Table of change in volume per atom and distance to the site's neighbours for point defects in crystals that contain sulfur

I calculated the change in volume per atom and distance to the site's neighbours of 10 point defects in crystals that contain sulfur with PBEsol, using VASP 6.6.1, and collected the results in the following table.

```
crystal	crystal structure	defect	change in volume (%)	mean distance to neighbours (Å)
Co9S8	Fm-3m	Mn-doped, cell of 34 atoms	-0.481	2.25
Hg2SeS	P3m1	Al-doped, cell of 36 atoms	-0.802	2.31
Zn4CdS5	I-4m2	12.5% Li	-0.259	2.36
MgCd2S3	P3m1	P-doped, cell of 24 atoms	0.696	2.52
Zn3SeS2	Cm	25% Sb	5.810	2.59
GaCo3SnS2	R-3m	Pb-doped, cell of 28 atoms	2.207	2.73
Cd5Te4S	R3m	In-doped, cell of 30 atoms	1.326	2.76
Zn6TeSeS4	P3m1	Sb-doped, cell of 36 atoms	1.975	2.83
Ge3TeSeS	P3m1	In-doped, cell of 24 atoms	0.805	2.85
CaPbS2	R-3m	Bi-doped, cell of 28 atoms	2.460	3.07
```

Crystals with a larger change in volume per atom tended to have a larger distance to the site's neighbours as well. The trend was broken by Zn3SeS2 with 25% Sb and In-doped Ge3TeSeS: although the change in volume per atom of Zn3SeS2 with 25% Sb (5.810 %) was larger than that of In-doped Ge3TeSeS (0.805 %), its distance to the site's neighbours (2.59 Å) was smaller than that of In-doped Ge3TeSeS (2.85 Å).

Bi-doped CaPbS2 had the largest distance to the site's neighbours of all the crystals, 3.07 Å, whereas the distance to the site's neighbours of Mn-doped Co9S8 was the smallest, 2.25 Å. For the 3 crystals that contain tellurium, the mean distance to the site's neighbours came to 2.81 Å, compared with 2.55 Å for all the others.